For 10 point defects in crystals that contain cadmium we calculated the outward shift of the neighbours, maximum shift of a host atom, defect formation energy and gap between filled and empty levels with PBEsol in the unnamed code, and the table collects the results.

| crystal | crystal structure | defect | mean outward shift of neighbours (Å) | max. shift of a host atom (Å) | defect formation energy (eV) | gap between filled and empty levels (eV) |
|---|---|---|---|---|---|---|
| MgZnCd2TeS3 | Pm | Cd-on-Zn antisite, cell of 32 atoms | 0.2 | 0.2 | 0.376 | 1.05 |
| Cd2SeS | I-42d | Se-on-S antisite, cell of 40 atoms | 0.1 | 0.1 | 0.167 | 0.70 |
| Cd2PCl | R3m | Cl-on-P antisite, cell of 28 atoms | 0.0 | 0.6 | −1.741 | 0.61 |
| CaCdBi4O12 | Pm | O vacancy (site 2 of 8), cell of 35 atoms | 0.1 | 0.3 | 0.911 | 0.38 |
| Zn3CdO4 | P3m1 | Zn-on-Cd antisite, cell of 32 atoms | −0.2 | 0.2 | −1.091 | 0.26 |
| Na2SrCdSb2 | Pmc2_1 | Sb vacancy (next to 2 Cd, 6 Na and 1 Sr), cell of 23 atoms | 0.0 | 0.4 | 1.930 | 0.00 |
| MgCdSiSnO6 | R3 | Mg vacancy, cell of 69 atoms | 0.1 | 0.2 | 8.156 | 0.00 |
| Li4Cd2SiGeO8 | Pm | Li vacancy (site 1 of 2), cell of 31 atoms | 0.2 | 0.2 | 5.381 | 0.00 |
| Zn2Cd3TeS4 | I-4m2 | Zn vacancy, cell of 29 atoms | 0.0 | 0.3 | 3.341 | 0.00 |
| Mg2ZnCdO4 | P3m1 | Zn vacancy, cell of 31 atoms | 0.2 | 0.2 | 5.812 | 0.00 |

Averaged over the 3 crystals that contain sulfur, the gap between filled and empty levels is 0.58 eV. Over the remaining crystals it is 0.18 eV. If you sort by defect formation energy, the gap between filled and empty levels tends to drop as you go along. It is a tendency, not a strict rule. Not every pair fits. For the Cd-on-Zn antisite in MgZnCd2TeS3 the defect formation energy is 0.376 eV and for the Cl-on-P antisite in Cd2PCl it is −1.741 eV, so the Cd-on-Zn antisite in MgZnCd2TeS3 is ahead there. Its gap between filled and empty levels, however, is larger: 1.05 eV for the Cd-on-Zn antisite in MgZnCd2TeS3, 0.61 eV for the Cl-on-P antisite in Cd2PCl.